For 11 crystals of space group Pnma that contain copper I ran r2SCAN calculations in VASP. The table gives the resulting mean nearest-neighbour distance, density and lattice parameter b. The mean atomic mass is not computed. I derived it from the formula.

```json
[
  {"crystal": "TaCuS3", "mean nearest-neighbour distance (Å)": 2.2766, "density (g/cm³)": 5.7, "b (Å)": 3.51, "mean atomic mass (u)": 68.14},
  {"crystal": "CuPSe", "mean nearest-neighbour distance (Å)": 2.2245, "density (g/cm³)": 5.0, "b (Å)": 3.72, "mean atomic mass (u)": 57.83},
  {"crystal": "Cu2Ge", "mean nearest-neighbour distance (Å)": 2.5630, "density (g/cm³)": 8.5, "b (Å)": 3.73, "mean atomic mass (u)": 66.57},
  {"crystal": "CuAsS", "mean nearest-neighbour distance (Å)": 2.2698, "density (g/cm³)": 4.9, "b (Å)": 3.77, "mean atomic mass (u)": 56.84},
  {"crystal": "CuSbS2", "mean nearest-neighbour distance (Å)": 2.3292, "density (g/cm³)": 5.0, "b (Å)": 3.79, "mean atomic mass (u)": 62.36},
  {"crystal": "MgCuP", "mean nearest-neighbour distance (Å)": 2.4552, "density (g/cm³)": 4.5, "b (Å)": 3.82, "mean atomic mass (u)": 39.61},
  {"crystal": "CuAgS", "mean nearest-neighbour distance (Å)": 2.3191, "density (g/cm³)": 6.3, "b (Å)": 3.99, "mean atomic mass (u)": 67.83},
  {"crystal": "CuSbSe2", "mean nearest-neighbour distance (Å)": 2.4506, "density (g/cm³)": 5.9, "b (Å)": 3.99, "mean atomic mass (u)": 85.81},
  {"crystal": "Ca2Cu", "mean nearest-neighbour distance (Å)": 3.0347, "density (g/cm³)": 2.8, "b (Å)": 4.09, "mean atomic mass (u)": 47.90},
  {"crystal": "YCu", "mean nearest-neighbour distance (Å)": 2.7327, "density (g/cm³)": 5.9, "b (Å)": 4.49, "mean atomic mass (u)": 76.23},
  {"crystal": "LaCu", "mean nearest-neighbour distance (Å)": 2.7770, "density (g/cm³)": 6.8, "b (Å)": 4.63, "mean atomic mass (u)": 101.23}
]
```

Crystals with a larger mean nearest-neighbour distance mostly have a larger lattice parameter b too. Compare Cu2Ge and CuAgS. The mean nearest-neighbour distance of Cu2Ge is larger (2.5630 Å against 2.3191 Å), but its lattice parameter b, 3.73 Å, is smaller than that of CuAgS, 3.99 Å. Crystals that contain sulfur (4 of them) show a mean lattice parameter b of 3.77 Å. The others show 4.07 Å.